## Crystals of space group P6_222: lattice parameter a and density

For 12 crystals of space group P6_222, lattice parameter a and density were calculated with PBEsol in SIESTA 5.4.2, and the table gives the results. The mean atomic mass column follows directly from each formula.

```json
[
  {"crystal": "CO2", "a (Å)": 4.2664, "mean atomic mass (u)": 14.67, "density (g/cm³)": 3.0},
  {"crystal": "SiO2", "a (Å)": 5.0754, "mean atomic mass (u)": 20.03, "density (g/cm³)": 2.4},
  {"crystal": "TiO2", "a (Å)": 5.6688, "mean atomic mass (u)": 26.62, "density (g/cm³)": 2.3},
  {"crystal": "SiS2", "a (Å)": 6.2330, "mean atomic mass (u)": 30.74, "density (g/cm³)": 1.9},
  {"crystal": "GeO2", "a (Å)": 5.3340, "mean atomic mass (u)": 34.88, "density (g/cm³)": 3.5},
  {"crystal": "SnO2", "a (Å)": 5.8739, "mean atomic mass (u)": 50.24, "density (g/cm³)": 3.8},
  {"crystal": "MoSi2", "a (Å)": 4.5788, "mean atomic mass (u)": 50.71, "density (g/cm³)": 6.3},
  {"crystal": "SiSe2", "a (Å)": 6.6374, "mean atomic mass (u)": 62.01, "density (g/cm³)": 3.2},
  {"crystal": "NbGe2", "a (Å)": 4.9607, "mean atomic mass (u)": 79.39, "density (g/cm³)": 8.2},
  {"crystal": "WSi2", "a (Å)": 4.5807, "mean atomic mass (u)": 80.00, "density (g/cm³)": 9.9},
  {"crystal": "WSn2", "a (Å)": 5.2044, "mean atomic mass (u)": 140.42, "density (g/cm³)": 12.0},
  {"crystal": "WPb2", "a (Å)": 5.5004, "mean atomic mass (u)": 199.41, "density (g/cm³)": 15.0}
]
```

Of all entries, WPb2 has the highest density (15.0 g/cm³) and SiS2 the lowest (1.9 g/cm³). Broadly, density rises with mean atomic mass. The tendency fails for SiS2 and CO2: mean atomic mass 30.74 u against 14.67 u, density 1.9 g/cm³ against 3.0 g/cm³. The crystal with the higher mean atomic mass, SiS2, has the lower density. The volume per atom of SiS2, 26.254 Å³, exceeds that of CO2, 8.141 Å³, enough to make SiS2 the less dense of the two although its atoms are heavier. Mean density: 12.3 g/cm³ for the 3 crystals that contain tungsten, 3.8 g/cm³ for the others.